The values in the table were not taken from experiment but calculated with PBE in SIESTA: they gave the net spin moments per atom of 6 crystals of space group I-4m2 that contain oxygen. The structures used here had first been relaxed with a different method, PBEsol. The mean atomic mass in the table was not a result of the calculations but followed directly from the formula.

| crystal | net moment per atom (μB) | mean atomic mass (u) |
|---|---|---|
| Li2FeCoO4 | 0.550 | 24.1 |
| Na2MnNiO4 | 0.404 | 28.0 |
| HfVO4 | 0.167 | 48.9 |
| NbVO4 | 0.307 | 34.6 |
| TaGaCu4O8 | 0.000 | 45.2 |
| NbRuO4 | 0.058 | 43.0 |

Crystals with a higher mean atomic mass mostly had a smaller net spin moment per atom, though the tendency was not strict. For HfVO4 compared with TaGaCu4O8, the tendency was reversed. The mean atomic mass was 48.9 u against 45.2 u, while the net spin moment per atom was 0.167 μB against 0.000 μB, so HfVO4 had the higher mean atomic mass and still the larger net spin moment per atom. In this set, the net spin moment per atom ranged from 0.000 μB for TaGaCu4O8 to 0.550 μB for Li2FeCoO4.